Values of work function and density of states near the Fermi level in films with (100) faces

The table covers 7 films with (100) faces. Their work function and density of states near the Fermi level were obtained from calculations with RPBE in SIESTA. All calculations start from structures previously relaxed with PBEsol.

```
crystal        crystal structure    film  work function (eV)  DOS within 0.2 eV of the Fermi level (states/eV per atom)
Al2CuAu(100)              P2_1/m  18.6 Å                4.14                                                       0.25
MgCuS2(100)                 C2/m   6.7 Å                5.13                                                       0.53
Mn2Sb(100)                P4/nmm   9.7 Å                3.79                                                       1.02
HfTiSi2(100)              Pmn2_1   3.7 Å                3.81                                                       0.68
NiSi(100)                   Pnma   7.7 Å                4.61                                                       0.58
Ti2Si3Ge(100)                 C2   6.3 Å                3.90                                                       0.63
VO2(100)                  rutile   9.1 Å                5.51                                                       0.38
```

Of all entries, the density of states near the Fermi level is highest for Mn2Sb(100), at 1.02 states/eV per atom, and lowest for Al2CuAu(100), at 0.25 states/eV per atom. Where the density of states near the Fermi level is higher, the work function is usually smaller. MgCuS2(100) has a higher density of states near the Fermi level than Al2CuAu(100), 0.53 states/eV per atom against 0.25 states/eV per atom, but a larger work function, 5.13 eV against 4.14 eV. This runs against the trend.